**Computed maximum zone-centre phonon frequency without LO shift, volume per atom, bulk modulus and longitudinal speed of sound across crystals that contain indium**

Here are 17 crystals that contain indium with their maximum zone-centre phonon frequency without LO shift, volume per atom, bulk modulus and longitudinal speed of sound, all calculated with PET-OMAD-S in UPET 0.3.1.

\begin{tabular}{lrrrr}
\hline
crystal & max. phonon at Γ, no LO shift (cm⁻¹) & volume per atom (Å³) & bulk modulus (GPa) & longitudinal speed of sound (km/s) \\
\hline
ScAl2InN4 (P4mm) & 762 & 10.27 & 205 & 7.21 \\
AlGa4In3N8 (Pm) & 754 & 12.76 & 159 & 6.46 \\
Sc2AlIn2N5 (R3m) & 655 & 11.14 & 192 & 7.54 \\
YSc4InN6 (Cm) & 627 & 11.90 & 186 & 8.09 \\
ScInN2 (P4/nmm) & 581 & 11.87 & 183 & 7.12 \\
Al2InP3 (Imm2) & 433 & 21.94 & 76 & 6.15 \\
InPd2P (Pmn2\_1) & 369 & 16.41 & 130 & 4.49 \\
GaInS3 (P6\_3/mmc) & 366 & 20.94 & 76 & 4.96 \\
AlInSe3 (P6\_3/mmc) & 361 & 24.01 & 66 & 4.24 \\
AlIn5As6 (Cm) & 322 & 27.28 & 55 & 4.11 \\
Ga2In3As4P (Imm2) & 317 & 25.39 & 59 & 4.29 \\
In3SbP2 (I-4m2) & 298 & 28.22 & 54 & 4.06 \\
InCdS2Br (C2/m) & 277 & 23.79 & 39 & 3.56 \\
GaIn4Sb5 (Imm2) & 197 & 33.32 & 41 & 3.48 \\
In3CuSb2Te2 (P-4m2) & 182 & 32.13 & 45 & 3.47 \\
InAgSe2 (R-3m) & 158 & 21.66 & 69 & 3.72 \\
GaIn3Te3Se (Cm) & 135 & 26.80 & 46 & 3.23 \\
\hline
\end{tabular}

As a rule, though not a strict one, a crystal with a larger volume per atom has a lower bulk modulus. AlIn5As6 and InCdS2Br go against this: AlIn5As6 has the larger volume per atom (27.28 Å³ against 23.79 Å³), yet its bulk modulus is higher, 55 GPa against 39 GPa. The volume per atom ranges from 10.27 Å³ for ScAl2InN4 up to 33.32 Å³ for GaIn4Sb5.